# Computed volume per atom and density for crystals of three elements

Computed with PBEsol (GPAW 26.7.0): volume per atom and density for 9 crystals of three elements. The mean atomic mass needs no calculation, just the formula.

```
crystal           mean atomic mass (u)  volume per atom (Å³)  density (g/cm³)
Li7VAs4 (C2/c)                   33.27                  17.7             3.12
KInF4 (I-4m2)                    38.32                  16.6             3.83
Ti5SiC6 (P31m)                   28.29                  11.5             4.09
Zn2CdS3 (Imm2)                   56.56                  20.9             4.50
Mg3Te2Se (P-3m1)                 67.85                  23.8             4.73
CaNbO3 (R-3c)                    36.20                  12.2             4.94
Ti6CuIr (Pm-3)                   67.87                  15.1             7.46
CoNiSn4 (P4/mmm)                 98.74                  19.3             8.50
TiPtGe2 (Pmn2_1)                 97.05                  16.3             9.90
```

The highest density belongs to TiPtGe2 (9.90 g/cm³) and the lowest to Li7VAs4 (3.12 g/cm³). The mean atomic mass and the density tend to move together: higher mean atomic mass, higher density. Zn2CdS3 breaks the pattern relative to CaNbO3, with a higher mean atomic mass (56.56 u vs 36.20 u) but a lower density (4.50 g/cm³ vs 4.94 g/cm³). Zn2CdS3 is less dense than CaNbO3 even though its atoms are heavier, because they take up more room: 20.9 Å³ per atom against 12.2 Å³. Density is mean atomic mass over volume per atom, so the larger volume outweighs the extra mass. Split the table: the 3 crystals that contain titanium average 7.15 g/cm³ in density, the others 4.94 g/cm³.